We run LDA calculations in Quantum ESPRESSO 7.5 on 9 crystals of two elements and collect their refractive index and band gap in the table below. We don't relax the structures in these runs. That step uses r2SCAN, a different method, and happens first.

| crystal | long-wavelength refractive index | band gap (eV) |
|---|---|---|
| AlP (zinc blende) | 2.90 | 1.46 |
| LiF (rock salt) | 1.45 | 9.07 |
| Y2O3 (P-3m1) | 2.12 | 4.07 |
| Nb2O5 (C2/m) | 2.08 | 2.56 |
| Ge3N4 (I-43d) | 2.39 | 1.93 |
| TiO2 (I4_1/amd) | 2.60 | 2.04 |
| LiCl (rock salt) | 1.75 | 6.11 |
| Mg2C3 (Pnnm) | 2.37 | 1.59 |
| BaO2 (I4/mmm) | 1.90 | 2.04 |

The table shows a clear tendency. Crystals whose band gap is larger mostly have a refractive index that is lower. Y2O3 breaks this: its band gap is 4.07 eV against 2.04 eV for BaO2, so it has the larger band gap, yet its refractive index of 2.12 is higher than the 1.90 of BaO2. Of all these crystals, LiF shows the lowest refractive index at 1.45, while AlP reaches 2.90, the highest refractive index here.